**The effective hole mass, volume per atom and shear modulus of crystals that contain aluminium as calculated**

Listed here are the effective hole mass, volume per atom and shear modulus of 10 crystals that contain aluminium, each value calculated with PBE+D4 in CP2K.

```
crystal      structure  hole mass (mₑ)  volume per atom (Å³)  shear modulus (GPa)
Al3SbAs2         I-4m2            0.21                  24.8                   37
AlGaTeSe          P3m1            0.18                  27.3                   20
Al2AsP             R3m            0.29                  21.5                   45
Al4TeSe2S         P3m1            0.31                  25.1                   19
AlP           wurtzite            0.45                  20.3                   47
Al3InSb2As2       Amm2            0.12                  27.3                   31
Al2PN           Pmc2_1            0.45                  14.6                   68
Al6Sb2As3P          Cm            0.25                  24.4                   38
Al2SeS           P-6m2            0.49                  22.8                   21
Al4BiSb3         P-4m2            0.14                  30.0                   29
```

I find that a larger volume per atom usually goes with a lower shear modulus here. I note Al4BiSb3 and Al4TeSe2S as one departure from the rule. The volume per atom of Al4BiSb3 (30.0 Å³) is larger than that of Al4TeSe2S (25.1 Å³), and still its shear modulus, 29 GPa, is higher than 19 GPa. I find another exception in Al3SbAs2 versus Al2SeS. The volume per atom is larger for Al3SbAs2, 24.8 Å³ against 22.8 Å³, but the shear modulus of Al3SbAs2 (37 GPa) is higher than that of Al2SeS (21 GPa). The shear modulus of Al2PN, 68 GPa, is the highest in the table, and that of Al4TeSe2S, 19 GPa, is the lowest.

Not all of the crystals here are known to be makeable, and calculations of this kind do not decide it. Some exist only on paper.